**Crystals of three elements: net spin moment per atom, density of states near the Fermi level and degree of spin polarisation near the Fermi level**

We use SIESTA 5.4.2 with revPBE to calculate the net spin moment per atom, density of states near the Fermi level and degree of spin polarisation near the Fermi level of 11 crystals of three elements. The table shows the results. Before these calculations, we relax the crystal structures with PBE. The column for mean atomic mass needs no calculation, since the formula alone determines it.

| crystal | structure | mean atomic mass (u) | net moment per atom (μB) | DOS within 0.2 eV of the Fermi level (states/eV per atom) | degree of spin polarisation (%) |
|---|---|---|---|---|---|
| Co2NiIr | R-3m | 92.19 | 1.179 | 1.4 | 50.3 |
| NiRh2Sn | Heusler | 95.81 | 0.264 | 1.3 | 76.7 |
| Fe3Co2Ni | P4/mmm | 57.35 | 2.120 | 1.0 | 71.2 |
| FeNiPt | P3m1 | 103.21 | 1.280 | 0.9 | 59.3 |
| CsTiBr3 | P6_3/mmc | 84.10 | 0.304 | 0.8 | 80.7 |
| Fe3PdN | Pm-3m | 57.59 | 1.685 | 0.8 | 73.7 |
| AlFeNi2 | P4/mmm | 50.05 | 0.863 | 0.8 | 52.7 |
| Fe3RhN | Pm-3m | 56.89 | 1.812 | 0.8 | 53.8 |
| VMnP2 | P-3m1 | 41.96 | 0.429 | 0.7 | 8.9 |
| Fe3Ni2Pt | C2/m | 80.00 | 1.661 | 0.6 | 50.0 |
| Fe3CoB4 | Imm2 | 33.71 | 0.558 | 0.5 | 57.8 |

The density of states near the Fermi level ranges from 0.5 states/eV per atom for Fe3CoB4 up to 1.4 states/eV per atom for Co2NiIr. The density of states near the Fermi level and the mean atomic mass mostly rise together: a higher density of states near the Fermi level usually comes with a higher mean atomic mass. The trend breaks for AlFeNi2 and Fe3Ni2Pt. Although the density of states near the Fermi level of AlFeNi2 is higher (0.8 states/eV per atom, compared with 0.6 states/eV per atom for Fe3Ni2Pt), the mean atomic mass of AlFeNi2 is lower (50.05 u, compared with 80.00 u). The mean density of states near the Fermi level is 1.0 states/eV per atom for the 6 crystals that contain nickel, compared with 0.7 states/eV per atom for the rest of the table.